Minimum direct gaps in a set of crystals that contain tellurium

Using SIESTA 5.4.2 with LDA, the minimum direct gaps of 14 crystals that contain tellurium were calculated, and they are listed in the following table. Before these calculations, the structures were relaxed with a different method, PBE+D3(BJ). The mean atomic mass is taken from the formula, so it is not an output of the calculations.

<table>
<tr><th>crystal</th><th>mean atomic mass (u)</th><th>minimum direct gap (eV)</th></tr>
<tr><td>Bi3SbTe6 (R3m)</td><td>151</td><td>0.2</td></tr>
<tr><td>WTeSe (P6_3mc)</td><td>130</td><td>1.4</td></tr>
<tr><td>WTeSe (P3m1)</td><td>130</td><td>0.8</td></tr>
<tr><td>Sc2Bi2Te3Se3 (Cm)</td><td>113</td><td>0.4</td></tr>
<tr><td>W2Mo2Te3Se5 (P3m1)</td><td>111</td><td>1.0</td></tr>
<tr><td>ScSb3Te4Se2 (R3m)</td><td>108</td><td>0.2</td></tr>
<tr><td>In3TeSeS (Cm)</td><td>97</td><td>0.2</td></tr>
<tr><td>As2Te2Se (R-3m)</td><td>97</td><td>0.2</td></tr>
<tr><td>Sb4Te3S3 (Cm)</td><td>97</td><td>0.2</td></tr>
<tr><td>MoTeS (Cm)</td><td>85</td><td>1.1</td></tr>
<tr><td>MoTeS (P6_3mc)</td><td>85</td><td>1.3</td></tr>
<tr><td>Ga8Te2Se5S (P3m1)</td><td>77</td><td>0.3</td></tr>
<tr><td>Mo2TeSeS2 (P3m1)</td><td>77</td><td>0.6</td></tr>
<tr><td>Mo4TeSe4S3 (Cm)</td><td>77</td><td>1.2</td></tr>
</table>

Taking the 5 crystals that contain molybdenum separately, their mean minimum direct gap is 1.0 eV, compared with 0.4 eV for the remaining crystals. For these crystals, knowing the minimum direct gap says little about the mean atomic mass.